## Computed distance to the site's neighbours and change in volume per atom for point defects in crystals that contain tellurium

For 13 point defects in crystals that contain tellurium, the table gives distance to the site's neighbours and change in volume per atom as calculated with PET-OMAD-S in UPET 0.3.1.

```
crystal      crystal structure                                                                defect  mean distance to neighbours (Å)  change in volume (%)
BaTe2                   I4/mcm                                                                25% Cs                            3.759                  3.49
Mg3ZnTe2S2                Cmm2                                            Cl-doped, cell of 32 atoms                            2.881                  2.07
AlCd2AgTe4                Pmm2                                             I-doped, cell of 32 atoms                            3.020                  1.29
Sr4Te3S                  Pm-3m                                            Ba-doped, cell of 32 atoms                            3.314                  1.13
Ag2SnTe2Se                  Cm                                            Cd-doped, cell of 36 atoms                            2.789                  0.90
Cd6TeSeS4                 P3m1                                            In-doped, cell of 36 atoms                            2.525                  0.77
Zn4Cd2Te3S3                 Cm                                             I-doped, cell of 36 atoms                            2.825                  0.56
GeTe                       R3m  In-doped, −1.5% biaxial strain in the (0001) plane, cell of 32 atoms                            3.010                  0.30
SnPb4Te5                  R-3m                                                              8.33% In                            3.115                 −0.85
HgTe                    P3_121                                            Se-doped, cell of 24 atoms                            2.799                 −1.19
InCuTe2                  I-42d                                            Ga-doped, cell of 32 atoms                            2.675                 −1.22
ZnCdTe2                   Pmm2                                                              16.7% Cl                            2.548                 −2.01
AgPTeS                      Cc                                                                25% As                            2.368                 −4.45
```

On the whole, the crystals with a larger distance to the site's neighbours are also those with a larger change in volume per atom, with some exceptions. Against the trend, the change in volume per atom of SnPb4Te5 with 8.33% In (−0.85 %) is smaller than that of Cd-doped Ag2SnTe2Se (0.90 %), even though the distance to the site's neighbours of SnPb4Te5 with 8.33% In is larger, 3.115 Å against 2.789 Å.